### Worked example: maximum zone-centre phonon frequency without LO shift, lattice parameter c, elastic constant C33 and volume per atom of crystals with the rutile structure

We start from a table of 8 crystals with the rutile structure. For each one it gives the maximum zone-centre phonon frequency without LO shift, lattice parameter c, elastic constant C33 and volume per atom, as calculated with r2SCAN in VASP 6.6.1.

```json
[
  {"crystal": "PbO2", "max. phonon at Γ, no LO shift (cm⁻¹)": 638.04, "c (Å)": 3.4131, "C33 (GPa)": 302.8, "volume per atom (Å³)": 14.184},
  {"crystal": "WO2", "max. phonon at Γ, no LO shift (cm⁻¹)": 722.10, "c (Å)": 2.6840, "C33 (GPa)": 537.4, "volume per atom (Å³)": 11.094},
  {"crystal": "IrO2", "max. phonon at Γ, no LO shift (cm⁻¹)": 753.05, "c (Å)": 3.1783, "C33 (GPa)": 661.5, "volume per atom (Å³)": 10.759},
  {"crystal": "MgF2", "max. phonon at Γ, no LO shift (cm⁻¹)": 525.72, "c (Å)": 3.0353, "C33 (GPa)": 215.0, "volume per atom (Å³)": 10.727},
  {"crystal": "TiO2", "max. phonon at Γ, no LO shift (cm⁻¹)": 810.68, "c (Å)": 2.9609, "C33 (GPa)": 514.7, "volume per atom (Å³)": 10.450},
  {"crystal": "RuO2", "max. phonon at Γ, no LO shift (cm⁻¹)": 710.64, "c (Å)": 3.1122, "C33 (GPa)": 575.9, "volume per atom (Å³)": 10.427},
  {"crystal": "VO2", "max. phonon at Γ, no LO shift (cm⁻¹)": 642.82, "c (Å)": 2.8362, "C33 (GPa)": 486.4, "volume per atom (Å³)": 9.763},
  {"crystal": "SiO2", "max. phonon at Γ, no LO shift (cm⁻¹)": 957.97, "c (Å)": 2.6730, "C33 (GPa)": 774.3, "volume per atom (Å³)": 7.796}
]
```

Looking down the elastic constant C33 column, the largest value belongs to SiO2 (774.3 GPa) and the smallest to MgF2 (215.0 GPa). On the whole, a higher maximum zone-centre phonon frequency without LO shift goes with a higher elastic constant C33 in this table. Check TiO2 and RuO2 for yourself. TiO2 has the higher maximum zone-centre phonon frequency without LO shift (810.68 cm⁻¹, against 710.64 cm⁻¹ for RuO2), yet its elastic constant C33 (514.7 GPa) is lower than that of RuO2 (575.9 GPa).